## Band gap, energy above the bulk, ionisation energy and mean nearest-neighbour distance of sheets that contain chlorine

Given below are band gap, energy above the bulk, ionisation energy and mean nearest-neighbour distance of 13 sheets that contain chlorine, as calculated with rev-vdW-DF2 using VASP 6.6.1.

```
crystal,form,band gap (eV),energy above the bulk (J/m²),ionisation energy (eV),mean nearest-neighbour distance (Å)
NiCl2O8,single layer,1.469,0.140,8.1,1.512
SnPbCl2O2,single layer,2.097,0.155,7.1,2.219
MnSnCl6,single layer,1.164,0.186,6.6,2.479
ScAlCl6,single layer,3.796,0.192,8.1,2.359
CdCl2,single layer,3.837,0.193,8.1,2.656
AlCl3,single layer,5.527,0.206,8.1,2.333
CoAs2PCl2,single layer,0.225,0.216,5.2,2.228
FeCl3,2 layers,0.233,0.218,7.2,2.385
ZnCl2,4 layers,4.133,0.221,7.9,2.473
MoCl3,single layer,0.461,0.226,5.5,2.403
NiCl2,3 layers,0.866,0.246,6.6,2.384
BiClO,single layer,2.752,0.385,7.6,2.572
AgPb4ClO4,2 layers,2.546,0.478,5.7,2.306
```

Where the ionisation energy is higher, the band gap is usually larger as well. Compare FeCl3 (ionisation energy 7.2 eV, band gap 0.233 eV) with AgPb4ClO4 (ionisation energy 5.7 eV, band gap 2.546 eV). FeCl3 has the higher ionisation energy, yet the smaller band gap.